**Table: distance to the site's neighbours and change in volume per atom for point defects in crystals that contain aluminium**

For 15 point defects in crystals that contain aluminium, the distance to the site's neighbours and change in volume per atom were computed with MACE-MPA-0 in MACE 0.3.16. The table shows them.

| crystal | crystal structure | defect | mean distance to neighbours (Å) | change in volume (%) |
|---|---|---|---|---|
| AlIn2N3 | P3m1 | 16.7% Ge | 2.7874 | 9.07 |
| Al2CoRu | R-3m | 25% Sn | 2.6390 | 6.72 |
| CeAl2 | cubic Laves | 6.25% Pb | 2.9525 | 2.68 |
| Sc4AlInN6 | Cm | 12.5% Cd | 2.3582 | 2.01 |
| GaAlP2 | Cm | Sn-doped, cell of 24 atoms | 2.5298 | 1.52 |
| TiAl3 | Cu3Au type | Hf-doped, cell of 32 atoms | 2.8490 | 1.22 |
| InAlN2 | P3m1 | 6.25% C | 1.9973 | 0.71 |
| AlInO3 | R32 | 4.17% N | 2.0078 | 0.69 |
| AlIn4As3P2 | R3m | 25% Cd | 2.5968 | 0.53 |
| AlInSbAs | Pmm2 | 12.5% Ge | 2.5828 | 0.30 |
| AlInBiAs | P3m1 | Ga-doped, cell of 36 atoms | 2.7023 | 0.02 |
| YAl3O6 | R3 | Cd-doped, cell of 40 atoms | 2.1791 | -0.10 |
| AlGaInP3 | P3m1 | Sn-doped, cell of 24 atoms | 2.5487 | -0.16 |
| Nb4Al3 | P6/mmm | Mo-doped, cell of 28 atoms | 3.0530 | -0.92 |
| Al5GaAs2P4 | Cm | 25% C | 2.0614 | -7.39 |

The distance to the site's neighbours does not follow the change in volume per atom in any clear way in this set. The distance to the site's neighbours is largest for Mo-doped Nb4Al3 (3.0530 Å) and smallest for InAlN2 with 6.25% C (1.9973 Å).